## Computed values for crystals of space group P4/mmm: volume per atom and density

I calculated the volume per atom and density of 14 crystals of space group P4/mmm with r2SCAN+rVV10, using VASP, and put the results in the table below. The mean atomic mass in the table is taken from the formula and is not a calculation result.

```
crystal,volume per atom (Å³),density (g/cm³),mean atomic mass (u)
Sb,29.11,6.95,121.8
AlGaIr2,13.58,14.71,120.3
TaNbRu2,15.79,12.51,119.0
RuMo,14.54,11.25,98.5
LaInN2,15.89,7.36,70.4
BaSrHf2O6,14.04,8.02,67.8
HfSiN2,11.00,8.86,58.6
YInN2,13.70,7.02,57.9
LiAg,15.25,6.25,57.4
SrZr2PbO6,14.25,6.68,57.3
ScInN2,12.04,6.47,46.9
K2TaNbO6,12.85,5.79,44.8
SrAl2PbO6,10.57,6.99,44.5
ZrTiC2,11.68,5.80,40.8
```

The density and the mean atomic mass follow each other fairly well: a higher density mostly means a higher mean atomic mass, with some exceptions. It doesn't hold for every pair. For HfSiN2 I get a density of 8.86 g/cm³ and a mean atomic mass of 58.6 u, for Sb a density of 6.95 g/cm³ and a mean atomic mass of 121.8 u, so HfSiN2 has the higher density but its mean atomic mass is lower. The density of Sb is lower than that of HfSiN2 despite its heavier atoms, simply because the volume per atom of Sb is 29.11 Å³, against 11.00 Å³ for HfSiN2. SrAl2PbO6 and LiAg break the trend as well. SrAl2PbO6 has the higher density of the two (6.99 g/cm³ vs. 6.25 g/cm³), but its mean atomic mass of 44.5 u is lower than the 57.4 u I get for LiAg. LiAg has heavier atoms than SrAl2PbO6, yet it is less dense. The reason is that each atom in LiAg occupies 15.25 Å³, while in SrAl2PbO6 it occupies 10.57 Å³. Sb and SrAl2PbO6 are a good example that a similar density doesn't mean a similar mean atomic mass. The density values are 6.95 g/cm³ and 6.99 g/cm³, the mean atomic mass values 121.8 u and 44.5 u. If you follow one element down its group, ScInN2 6.47 g/cm³, YInN2 7.02 g/cm³, LaInN2 7.36 g/cm³, the density goes up at each step.